# Status of the density and mean nearest-neighbour distance calculations for crystals that contain selenium

In this round I calculated density and mean nearest-neighbour distance for 10 crystals that contain selenium using UPET with PET-OMAD-S, and I list the values here. Unlike the other columns, the mean atomic mass needs no calculation beyond the formula.

```
crystal,structure,density (g/cm³),mean nearest-neighbour distance (Å),mean atomic mass (u)
Mg3HgSeS3,P3m1,3.868,2.4746,56.1
Zn6Cd2SeS7,P3m1,4.569,2.3526,57.5
SiSe2,P3_221,4.168,2.2994,62.0
NaSbSe2,R-3m,4.946,2.9085,75.7
ZnCdSe2,Cm,5.543,2.4919,83.9
Cd3Se2S,P3m1,5.411,2.5766,87.9
Zr3Hf2Se10,C2/m,7.429,2.6671,94.7
Ge3Sn2Te3Se2,Cm,6.213,2.7672,99.6
PdTeSe,Pca2_1,8.068,2.6134,104.3
Lu4SeS3,Pm-3m,9.212,2.7016,109.4
```

As far as I can see, the density tends to follow the mean atomic mass: where the mean atomic mass is higher, the density is usually higher too. The trend does not hold for SiSe2 and Zn6Cd2SeS7. Although the mean atomic mass of SiSe2 is higher (62.0 u compared with 57.5 u), its density of 4.168 g/cm³ is lower than the 4.569 g/cm³ of Zn6Cd2SeS7. SiSe2 is less dense than Zn6Cd2SeS7 even though its atoms are heavier. The reason is that they take up more room: the volume per atom is 24.70 Å³ against 20.91 Å³. Since density is the mean atomic mass divided by the volume per atom, this accounts for the difference. The density ranges from 3.868 g/cm³ for Mg3HgSeS3 to 9.212 g/cm³ for Lu4SeS3.